For 8 tungsten-doped crystals that contain nitrogen, we calculated distance to the site's neighbours and density of states near the Fermi level with PBEsol in VASP 6.6.1. The results are in the table.

| crystal | crystal structure | defect | mean distance to neighbours (Å) | DOS within 0.4 eV of the Fermi level (states/eV per atom) |
|---|---|---|---|---|
| VFeN2 | P-4m2 | W-doped, cell of 32 atoms | 1.9497 | 0.82 |
| Ti2CrN3 | P-3m1 | W-doped, cell of 24 atoms | 2.1007 | 0.48 |
| HfTi3CN | Amm2 | W-doped, cell of 24 atoms | 2.1209 | 0.53 |
| NbMoN2 | P-3m1 | W-doped, cell of 32 atoms | 2.1271 | 0.44 |
| Zr2TiN3 | P-3m1 | W-doped, cell of 24 atoms | 2.1858 | 0.37 |
| HfTa2NbN4 | P-6m2 | W-doped, cell of 32 atoms | 2.1965 | 0.24 |
| ZrTiN2 | R-3m | W-doped, cell of 28 atoms | 2.2172 | 0.40 |
| ZrHfCN | R3m | W-doped, cell of 28 atoms | 2.2603 | 0.24 |

- Crystals with a higher density of states near the Fermi level mostly have a smaller distance to the site's neighbours.
- W-doped HfTi3CN is an exception. Its density of states near the Fermi level is higher than that of W-doped Ti2CrN3 (0.53 states/eV per atom against 0.48 states/eV per atom), but its distance to the site's neighbours is larger (2.1209 Å against 2.1007 Å).
- Crystals that contain zirconium (3 of them) average 0.34 states/eV per atom in density of states near the Fermi level, the rest 0.50 states/eV per atom.